This table covers 10 sheets that contain niobium. For each of them it gives the ionisation energy, electron affinity and minimum direct gap. The values come from HSE06@PBE calculations run in GPAW. Before these calculations, all structures were relaxed with PBE+D3(BJ).

```
crystal,form,ionisation energy (eV),electron affinity (eV),minimum direct gap (eV)
Nb3Br8,2 layers,4.314,4.011,0.323
NaLiNb2Br12,single layer,7.447,4.579,2.868
NbI2O,single layer,5.506,3.865,1.837
NbAlBr2N2,single layer,6.182,3.757,3.361
Nb2O5,single layer,10.433,5.616,4.843
NbSeSBr2,2 layers,5.471,3.346,2.200
NaNbCl6,2 layers,8.592,4.684,3.908
NbIBrO,2 layers,5.802,4.197,1.855
NbInP2Br2,single layer,5.995,5.152,1.451
NbS2Cl2,single layer,5.969,3.445,2.526
```

The ionisation energy ranges from 4.314 eV for Nb3Br8 to 10.433 eV for Nb2O5. The ionisation energy and the minimum direct gap tend to rise together. This holds for most, though not necessarily all, entries. NbInP2Br2 and NbSeSBr2 go against this tendency. NbInP2Br2 has the higher ionisation energy, 5.995 eV against 5.471 eV. Yet its minimum direct gap is smaller, 1.451 eV against 2.200 eV. The 6 crystals that contain bromine have a mean ionisation energy of 5.869 eV. The others have a mean of 7.625 eV.